## Longitudinal speed of sound, transverse speed of sound, shear modulus and density of crystals that contain copper

PBEsol calculations with the unnamed code were performed for 14 crystals that contain copper, and the resulting longitudinal speed of sound, transverse speed of sound, shear modulus and density are given in the table.

```
crystal       structure  longitudinal speed of sound (km/s)  transverse speed of sound (km/s)  shear modulus (GPa)  density (g/cm³)
Ni6Cu2C           Fm-3m                                 6.0                              2.92                   76             8.93
ScInCu2O4         P-3m1                                 6.0                              2.74                   42             5.57
MgCu4P2        P4_2/mnm                                 5.6                              2.83                   49             6.06
In2CuO4          spinel                                 5.4                              2.41                   39             6.70
Ni2Cu7            P-31m                                 5.4                              2.71                   69             9.39
InCuO2             R-3m                                 5.4                              2.41                   37             6.40
AlGa2Cu3S6         C2/m                                 5.1                              2.30                   22             4.06
Hf2CoCuGe2          R3m                                 5.0                              2.80                   82            10.51
AlCu2Pt           P-3m1                                 4.9                              2.52                   69            10.93
NiCu2Pd3Sn2        Pmmm                                 4.7                              2.13                   48            10.59
TiZnCu2Se2S2       Fmm2                                 4.6                              1.90                   17             4.85
In3NiCu            P3m1                                 4.2                              2.21                   42             8.64
AlCuTe2           I-42d                                 4.1                              2.19                   26             5.35
CuAg3Br4          P-43m                                 2.9                              0.97                    5             5.45
```

The densities range from 4.06 g/cm³ for AlGa2Cu3S6 to 10.93 g/cm³ for AlCu2Pt. A higher shear modulus is generally accompanied by a higher density, although the trend is not strict.

An exception is provided by Ni6Cu2C and NiCu2Pd3Sn2: Ni6Cu2C has the higher shear modulus (76 GPa against 48 GPa), yet its density is lower (8.93 g/cm³ against 10.59 g/cm³). MgCu4P2 and In3NiCu do not follow the tendency either. With 49 GPa against 42 GPa, the shear modulus of MgCu4P2 is higher, but its density is lower (6.06 g/cm³ against 8.64 g/cm³). For the 4 crystals that contain nickel, the density averages 9.39 g/cm³, against 6.59 g/cm³ for all other entries. It should be kept in mind that such calculations do not show whether every one of these crystals can be made. Some of them exist only on paper.